Below are calculated formation energy, mean nearest-neighbour distance and density for 13 crystals of four elements. The values come from PET-OMat-S calculations run in UPET.

```
crystal	structure	formation energy (eV/atom)	mean nearest-neighbour distance (Å)	density (g/cm³)
Y2MgGeS6	P-6m2	-1.240	2.5442	3.25
Sc2AlGaN4	Imm2	-1.209	2.0947	4.80
TaNbCN	P4/mmm	-0.771	2.2260	11.18
MgSnPbS3	P3m1	-0.751	2.8008	5.32
HfVRuN3	P3m1	-0.737	2.1199	10.11
ZrHfSiSe6	P3m1	-0.569	2.6600	6.58
Hf4Ta3VSi8	Pmm2	-0.345	2.6166	9.54
Al2GaIn2As5	Imm2	-0.341	2.5209	4.68
Cd2Hg6Se3S5	P3m1	-0.259	2.6178	6.72
InBPN	P3m1	-0.164	1.8261	5.02
Zn2GeSnAs4	Ama2	-0.140	2.4876	5.15
CuAgAu3Sn3	P3m1	-0.097	2.7297	10.57
Si4Ge6SnPb	P1	0.107	2.4554	4.89
```

The density ranges from 3.25 g/cm³ for Y2MgGeS6 to 11.18 g/cm³ for TaNbCN. Mean nearest-neighbour distance and density show no consistent trend with respect to each other here. Splitting the table into the 3 crystals that contain germanium and the rest gives mean densities of 4.43 g/cm³ and 7.45 g/cm³.